### Results for crystals of space group P3m1: band gap and elastic constant C44

The table lists the band gap and elastic constant C44 of 9 crystals of space group P3m1, calculated with LDA in SIESTA.

```
crystal   band gap (eV)  C44 (GPa)
TiTeSe            0.000      22.63
ZrSeS             0.276      16.58
PtTeSe            0.000      41.20
Ga2InSb3          0.000      23.96
ScInN2            1.667      49.46
CdGeSe            0.000      41.10
Mg2ZnAsP          0.658      34.87
MgZnPI            0.908       3.50
HfTeSe            0.000      19.15
```

Of all entries, ScInN2 reaches the highest elastic constant C44 (49.46 GPa) and MgZnPI the lowest (3.50 GPa). The band gap and the elastic constant C44 vary here without an evident connection.